For 8 point defects in crystals that contain hafnium, the outward shift of the neighbours, defect formation energy and maximum shift of a host atom listed here were calculated with PBEsol, using VASP.

| crystal | crystal structure | defect | mean outward shift of neighbours (Å) | defect formation energy (eV) | max. shift of a host atom (Å) |
|---|---|---|---|---|---|
| Hf3Si3N8 | C2 | N vacancy (site 3 of 4), cell of 27 atoms | -0.131 | 3.330 | 0.223 |
| Hf4BN3 | Pm-3m | N vacancy, cell of 31 atoms | 0.075 | 3.909 | 0.080 |
| Mg4HfN4 | P-43m | Hf-on-Mg antisite (site 1 of 2), cell of 36 atoms | -0.033 | 1.096 | 0.112 |
| Hf3CN2 | C2/m | N-on-C antisite, cell of 24 atoms | 0.013 | -1.692 | 0.017 |
| ZrHfTi2Si8 | C222 | Si vacancy (next to 2 Hf, 9 Si and 3 Ti), cell of 35 atoms | -0.033 | 2.615 | 0.406 |
| Hf2Mo2C3 | R3m | C vacancy (site 1 of 3), cell of 27 atoms | -0.043 | 2.010 | 0.151 |
| Hf2CN | R-3m | Hf vacancy (next to 6 C), cell of 31 atoms | 0.074 | 7.992 | 0.087 |
| HfTi2 | P-3m1 | Ti vacancy (next to 3 Hf and 9 Ti), cell of 23 atoms | -0.039 | 2.107 | 0.115 |

As a rule, the outward shift of the neighbours tends to be smaller where the maximum shift of a host atom is larger. For the Si vacancy in ZrHfTi2Si8, the maximum shift of a host atom of 0.406 Å exceeds the 0.151 Å of the C vacancy in Hf2Mo2C3, yet its outward shift of the neighbours is larger, -0.033 Å against -0.043 Å, contrary to the trend. The energies listed are for neutral defects, with atoms exchanged with the pure elements.